**Calculated band gap and electron affinity for films with (11-20) faces**

The table lists the band gap and electron affinity of 17 films with (11-20) faces, as calculated with PBEsol in VASP.

| crystal | crystal structure | film | band gap (eV) | electron affinity (eV) |
|---|---|---|---|---|
| Hf2NiPtSn2(11-20) | R3m | 4.4 Å | 0.29 | 4.0 |
| CdSnSb2(11-20) | P3m1 | 9.2 Å | 0.29 | 4.3 |
| ScTlSe2(11-20) | R-3m | 5.9 Å | 0.56 | 3.9 |
| AlTlAsP(11-20) | P3m1 | 10.3 Å | 0.62 | 4.4 |
| Al3P2N(11-20) | P3m1 | 5.4 Å | 0.72 | 4.7 |
| Ga2SbAs(11-20) | – | 8 Å, As at the surface | 0.73 | 4.0 |
| CdPb4Te4S(11-20) | R3m | 8.8 Å | 0.96 | 3.8 |
| GaAs(11-20) | wurtzite | 12.0 Å | 1.08 | 4.0 |
| GaAlAs2(11-20) | P3m1 | 12.0 Å | 1.10 | 4.1 |
| AlIn4As2P3(11-20) | R3m | 8.3 Å | 1.22 | 4.0 |
| Ga2SbP(11-20) | P3m1 | 4.1 Å | 1.49 | 3.9 |
| CdHgTeS(11-20) | R3m | 4.4 Å | 1.56 | 3.9 |
| SiGe(11-20) | R-3m | 3.9 Å, H-capped | 2.05 | 2.9 |
| CsInO2(11-20) | P6_3/mmc | 6.8 Å | 2.11 | 2.1 |
| ScInO3(11-20) | P6_3/mmc | 3.4 Å | 2.49 | 3.4 |
| K5Br2Cl3(11-20) | R-3m | 6.8 Å | 3.93 | 1.6 |
| BaCaF4(11-20) | R-3m | 8.3 Å | 5.64 | 0.8 |

The band gap mostly decreases as the electron affinity increases. GaAlAs2(11-20) does not follow this tendency. Compared with ScTlSe2(11-20), it has the larger electron affinity (4.1 eV against 3.9 eV), but the larger band gap (1.10 eV against 0.56 eV).